### Table: density and mean nearest-neighbour distance of crystals of space group P4_2/mmc

For 17 crystals of space group P4_2/mmc, the table lists density and mean nearest-neighbour distance. These are calculated values, obtained with MACE-MPA-0 in MACE. Unlike the other values, the mean atomic mass does not depend on the calculations, only on the formula.

```
crystal     mean atomic mass (u)  density (g/cm³)  mean nearest-neighbour distance (Å)
TlAuPd2                   153.55           14.220                                2.852
MnPtBi                    153.00           11.486                                2.788
MnPtSb                    123.93            9.989                                2.724
RbCuAgBr4                  82.36            3.776                                2.655
PtTe                      161.34            9.839                                2.642
MnPtAs                    108.31            9.786                                2.624
ReW3                      184.43           19.118                                2.587
VMn2Al                     46.95            6.309                                2.506
PdSe                       92.70            6.832                                2.484
AlCoGe                     52.85            5.934                                2.435
PdS                        69.24            5.945                                2.356
BaSrZrPbO6                 61.94            6.599                                2.292
GeH                        36.82            5.045                                2.114
BaCaLuAsO6                 52.33            6.629                                2.091
ZrH                        46.12            5.863                                2.046
ZnO                        40.69            5.495                                2.027
MoH                        48.48            8.434                                1.838
```

In most cases a higher density goes with a higher mean atomic mass, although there are exceptions. There are exceptions, such as VMn2Al compared with RbCuAgBr4. The density is higher for VMn2Al, at 6.309 g/cm³ rather than 3.776 g/cm³, and yet the mean atomic mass is lower, at 46.95 u rather than 82.36 u. The lower density of RbCuAgBr4 despite its heavier atoms comes down to volume. Each atom occupies 36.22 Å³, while in VMn2Al the figure is 12.36 Å³. Comparing MoH with PdS turns up another exception. The density of MoH is higher at 8.434 g/cm³, against 5.945 g/cm³ for PdS, whereas its mean atomic mass is lower, at 48.48 u against 69.24 u. Although the atoms of PdS are heavier than those of MoH, it is still less dense, because its volume per atom is larger: 19.34 Å³ compared with 9.54 Å³. The density is highest for ReW3, at 19.118 g/cm³, and lowest for RbCuAgBr4, at 3.776 g/cm³. Down the group, the density climbs step by step: MnPtAs 9.786 g/cm³, MnPtSb 9.989 g/cm³, MnPtBi 11.486 g/cm³.